**Tabulated effective electron mass and maximum zone-centre phonon frequency without LO shift for crystals of space group Immm**

The following table gives the calculated effective electron mass and maximum zone-centre phonon frequency without LO shift of 11 crystals of space group Immm. The calculations were carried out with r2SCAN in VASP.

<table>
<tr><th>crystal</th><th>electron mass (mₑ)</th><th>max. phonon at Γ, no LO shift (cm⁻¹)</th></tr>
<tr><td>ScIn2N3</td><td>0.15</td><td>534</td></tr>
<tr><td>Y3In2N5</td><td>0.18</td><td>587</td></tr>
<tr><td>Sr3As2</td><td>0.19</td><td>158</td></tr>
<tr><td>CaS2</td><td>0.34</td><td>489</td></tr>
<tr><td>Sc3In2N5</td><td>0.34</td><td>618</td></tr>
<tr><td>Sc2AlN3</td><td>0.34</td><td>639</td></tr>
<tr><td>Al2GaN3</td><td>0.39</td><td>674</td></tr>
<tr><td>Sc2GaN3</td><td>0.41</td><td>608</td></tr>
<tr><td>Hf2GeO6</td><td>0.55</td><td>694</td></tr>
<tr><td>CsO</td><td>0.58</td><td>825</td></tr>
<tr><td>RbO</td><td>0.68</td><td>833</td></tr>
</table>

The effective electron mass tends to be larger where the maximum zone-centre phonon frequency without LO shift is higher. An exception is provided by ScIn2N3 and Sr3As2. The maximum zone-centre phonon frequency without LO shift is higher for ScIn2N3, at 534 cm⁻¹ compared with 158 cm⁻¹, yet the effective electron mass of ScIn2N3 is smaller, at 0.15 mₑ compared with 0.19 mₑ.